Band gap, density of states near the Fermi level, layer spacing and energy above the bulk across sheets that contain iodine

Below are the band gap, density of states near the Fermi level, layer spacing and energy above the bulk of 8 sheets that contain iodine. None of these numbers are measured. They come from rev-vdW-DF2 calculations done in VASP.

| crystal | form | band gap (eV) | DOS within 0.2 eV of the Fermi level (states/eV per atom) | layer spacing (Å) | energy above the bulk (J/m²) |
|---|---|---|---|---|---|
| CoNiI4 | 2 layers | 0.000 | 0.69 | 6.437 | 0.27 |
| CrPI | 2 layers | 0.000 | 0.61 | 6.137 | 0.44 |
| TaInPI | 2 layers | 0.000 | 0.57 | 9.841 | 0.32 |
| FeCoPI | 3 layers | 0.000 | 0.61 | 5.347 | 0.62 |
| Fe2AsI | 2 layers | 0.000 | 0.67 | 6.168 | 0.59 |
| CoI2 | 2 layers | 0.000 | 0.86 | 6.288 | 0.30 |
| MoPI | 3 layers | 0.000 | 0.41 | 6.317 | 1.00 |
| FeI2 | 2 layers | 0.000 | 1.10 | 6.730 | 0.25 |

Looking at the energy above the bulk, the range runs from 0.25 J/m² for FeI2 up to 1.00 J/m² for MoPI. The density of states near the Fermi level and the energy above the bulk broadly run in opposite directions here. A higher density of states near the Fermi level usually means a lower energy above the bulk, though not in every case. The trend does not hold everywhere. Fe2AsI has a higher density of states near the Fermi level than TaInPI (0.67 states/eV per atom vs. 0.57 states/eV per atom), and still its energy above the bulk (0.59 J/m²) is higher than that of TaInPI (0.32 J/m²). Averaged over the 4 entries that contain phosphorus, the energy above the bulk is 0.59 J/m², compared with 0.35 J/m² for the remaining ones.